Calculated values of density, elastic constant C33 and transverse speed of sound for crystals of space group R32

Listed below are the density, elastic constant C33 and transverse speed of sound of 12 crystals of space group R32, each computed at the PBEsol level with the unnamed plane-wave code.

\begin{tabular}{lrrr}
\hline
crystal & density (g/cm³) & C33 (GPa) & transverse speed of sound (km/s) \\
\hline
Pd3Se2 & 8.65 & 163 & 2.0 \\
ScInO3 & 5.67 & 235 & 3.5 \\
Ti3Al2W3 & 10.05 & 277 & 2.6 \\
Al5Mo & 4.21 & 284 & 4.6 \\
Pd5Sn & 11.78 & 292 & 2.1 \\
AlInO3 & 5.96 & 295 & 3.9 \\
Ta3Al2W3 & 14.83 & 341 & 2.6 \\
W5Mo3 & 15.85 & 422 & 2.8 \\
TaW2N3 & 15.97 & 779 & 3.6 \\
TaNb2N3 & 10.63 & 826 & 4.7 \\
VMo2N3 & 8.39 & 851 & 5.2 \\
TaV2N3 & 9.79 & 903 & 5.1 \\
\hline
\end{tabular}

The transverse speed of sound ranged from 2.0 km/s for Pd3Se2 to 5.2 km/s for VMo2N3. In most cases, a higher elastic constant C33 was accompanied by a higher transverse speed of sound.

An exception was W5Mo3, whose elastic constant C33 of 422 GPa exceeded the 284 GPa of Al5Mo, while its transverse speed of sound of 2.8 km/s was lower than the 4.6 km/s of Al5Mo. Although the elastic constant C33 of Pd5Sn (292 GPa) was close to that of AlInO3 (295 GPa), the transverse speed of sound differed markedly, at 2.1 km/s against 3.9 km/s. The 4 crystals that contain nitrogen had a mean transverse speed of sound of 4.7 km/s, compared with 3.0 km/s for the remainder.